# Films with (001) faces: electron affinity, ionisation energy and minimum direct gap

Below are the electron affinity, ionisation energy and minimum direct gap of 16 films with (001) faces. Each value comes from an HSE06@PBE calculation carried out in GPAW 26.7.0. Before these calculations, the structures were relaxed with r2SCAN, which is not the method used for the values themselves.

```
crystal,crystal structure,film,electron affinity (eV),ionisation energy (eV),minimum direct gap (eV)
NaMgSb(001),P4/nmm,7.6 Å,1.612,3.41,1.83
Li9Bi2Sb(001),Immm,21.0 Å,3.098,4.20,1.15
SiGe2(001),C2/c,"16.2 Å, H-capped",3.383,4.75,1.39
NaH(001),rock salt,21.5 Å,0.822,4.91,4.63
CaSe(001),rock salt,14.7 Å,2.036,5.35,3.32
AlN(001),rock salt,18.2 Å,1.121,5.54,4.42
BaO2(001),I4/mmm,10.3 Å,1.622,5.68,4.05
Si3Ge2(001),C2/m,"5.4 Å, H-capped",2.749,5.71,2.96
AlAs(001),Pa-3,3.5 Å,3.428,6.06,2.90
MgS(001),rock salt,15.5 Å,2.260,6.14,4.18
ZrHfO4(001),P-42_1m,19.3 Å,1.364,6.79,5.43
RbF(001),rock salt,8.6 Å,0.692,7.48,6.85
TaAlO4(001),P2/c,9.8 Å,3.106,7.99,4.88
GeO2(001),P4_12_12,7.2 Å,5.235,9.39,4.16
NaMgF3(001),Pnma,5.3 Å,1.742,9.59,7.85
NaBiF6(001),Fm-3m,4.3 Å,6.064,11.66,5.59
```

On the whole, the minimum direct gap is larger where the ionisation energy is higher, although the rule is not strict. Not every pair fits, however. Compared with NaH(001), AlAs(001) has the higher ionisation energy, 6.06 eV against 4.91 eV, and still its minimum direct gap of 2.90 eV is smaller than the 4.63 eV of NaH(001).

If we separate the 3 crystals that contain fluorine from the rest, their mean ionisation energy is 9.58 eV, compared with 5.84 eV for the rest. Among these crystals, NaMgSb(001) has the lowest ionisation energy, 3.41 eV, and NaBiF6(001) the highest, 11.66 eV.